The table lists maximum gap near the Fermi level, change in volume per atom and distance to the site's neighbours for 10 point defects in crystals that contain aluminium. I calculated every value with PBEsol, running VASP 6.6.1.

| crystal | crystal structure | defect | max. gap near the Fermi level (eV) | change in volume (%) | mean distance to neighbours (Å) |
|---|---|---|---|---|---|
| GaAl3N4 | Pm | 8.33% Sc | 3.5 | 2.008 | 2.0531 |
| AlN | zinc blende | 3.7% Ge | 3.1 | 0.092 | 1.8844 |
| AlGa2N3 | Cm | 25% Mg | 2.4 | 1.777 | 2.0405 |
| GaAlN2 | P3m1 | 12.5% O, +0.5% biaxial strain in the (0001) plane | 2.1 | 1.414 | 1.9810 |
| Al3As2P | P3m1 | S-doped, cell of 24 atoms | 1.0 | -0.388 | 2.4592 |
| AlGaIn3P5 | R3m | 11.1% Pb | 0.6 | 1.573 | 2.6483 |
| HgAl2Se4 | C2 | 25% Sn, +3% biaxial strain in the (110) plane | 0.6 | 2.409 | 2.6961 |
| Al2Ga2AsP3 | Pm | 12.5% Pb, +3.6% biaxial strain in the (100) plane | 0.5 | 0.806 | 2.7067 |
| AlSb | Cmc2_1 | 25% Te, +0.5% biaxial strain in the (11-20) plane | 0.3 | 2.426 | 2.7187 |
| AlInCu2O4 | C2/m | 25% Cl | 0.2 | 19.946 | 2.6410 |

Where the distance to the site's neighbours is larger, the maximum gap near the Fermi level tends to be smaller. GaAl3N4 with 8.33% Sc doesn't follow this. Its distance to the site's neighbours is larger than that of GaAlN2 with 12.5% O (2.0531 Å against 1.9810 Å), yet its maximum gap near the Fermi level, 3.5 eV, is larger than the 2.1 eV of GaAlN2 with 12.5% O. Likewise, HgAl2Se4 with 25% Sn has a larger distance to the site's neighbours than AlInCu2O4 with 25% Cl, 2.6961 Å against 2.6410 Å, but a larger maximum gap near the Fermi level, 0.6 eV against 0.2 eV.